Comparing films that contain arsenic by mean nearest-neighbour distance and surface energy

The table brings together 13 films that contain arsenic and their mean nearest-neighbour distance and surface energy, every figure the result of a calculation with r2SCAN, run in the unnamed plane-wave code.

| crystal | crystal structure | film | mean nearest-neighbour distance (Å) | surface energy (J/m²) |
|---|---|---|---|---|
| Sr2As(100) | I4/mmm | 4.8 Å | 3.1222 | 0.31 |
| SrMg2As2(11-20) | P-3m1 | 8.8 Å | 2.7173 | 0.86 |
| BiAsSe(110) | Pnma | 5.2 Å | 2.5476 | 0.27 |
| BaCu4As2(10-10) | R-3m | 3.6 Å | 2.4600 | 0.97 |
| Ga2AgAsSe2(100) | I-4m2 | 6.0 Å | 2.4449 | 0.55 |
| GaAlAs2(100) | Pmn2_1 | 8.1 Å | 2.4310 | 0.78 |
| GaAs(11-20) | wurtzite | 12.0 Å | 2.4286 | 0.63 |
| Ga3As2P(100) | Imm2 | 5.9 Å | 2.3782 | 0.82 |
| AlGaAsP(010) | Cm | 17.7 Å | 2.3755 | 0.88 |
| CuGe2As3(010) | Cc | 17.8 Å | 2.3667 | 0.74 |
| Ga4BSb2As3(11-20) | R3m | 4.0 Å | 2.3385 | 0.50 |
| MgBe2As2(11-20) | P-3m1 | 11.3 Å | 2.3373 | 0.77 |
| Ag3AsS4(100) | Pmn2_1 | 7.7 Å | 2.2896 | 0.30 |

There is no obvious pattern linking the mean nearest-neighbour distance to the surface energy in this set.